Calculated values of formation energy, transverse speed of sound, bulk modulus and Poisson's ratio for 10 crystals that contain tungsten follow. All runs used PBEsol in VASP.

| crystal | structure | formation energy (eV/atom) | transverse speed of sound (km/s) | bulk modulus (GPa) | Poisson's ratio |
|---|---|---|---|---|---|
| Cu5W | P6_322 | 0.339 | 2.126 | 192.2 | 0.38 |
| TaRhWMo | F-43m | -0.036 | 2.349 | 275.6 | 0.36 |
| W2S5O | I4/mmm | -0.346 | 2.977 | 117.4 | 0.33 |
| Ba2CoWO6 | Fm-3m | -2.419 | 2.833 | 149.1 | 0.31 |
| NbW2 | I4/mmm | -0.071 | 2.797 | 275.0 | 0.31 |
| NbW3 | Cmmm | -0.049 | 2.797 | 287.1 | 0.30 |
| TiCo6W | P-6m2 | -0.227 | 3.595 | 277.2 | 0.28 |
| RhW | P4/mmm | -0.182 | 3.224 | 323.3 | 0.28 |
| NbWC | P4/nmm | -0.400 | 3.575 | 295.3 | 0.27 |
| ZrAl6W | P4/mmm | -0.308 | 4.025 | 128.4 | 0.21 |

Where the transverse speed of sound is higher, the formation energy is mostly lower. TiCo6W runs against this: its transverse speed of sound is higher than that of Ba2CoWO6 (3.595 km/s against 2.833 km/s), but its formation energy is higher (-0.227 eV/atom against -2.419 eV/atom). The tendency also fails for ZrAl6W and NbWC. Although the transverse speed of sound of ZrAl6W is higher (4.025 km/s against 3.575 km/s), its formation energy is higher (-0.308 eV/atom against -0.400 eV/atom for NbWC). The formation energy ranges from -2.419 eV/atom for Ba2CoWO6 to 0.339 eV/atom for Cu5W. For Ba2CoWO6 and NbW3, the transverse speed of sound is close (2.833 km/s, 2.797 km/s), while the formation energy is not (-2.419 eV/atom, -0.049 eV/atom).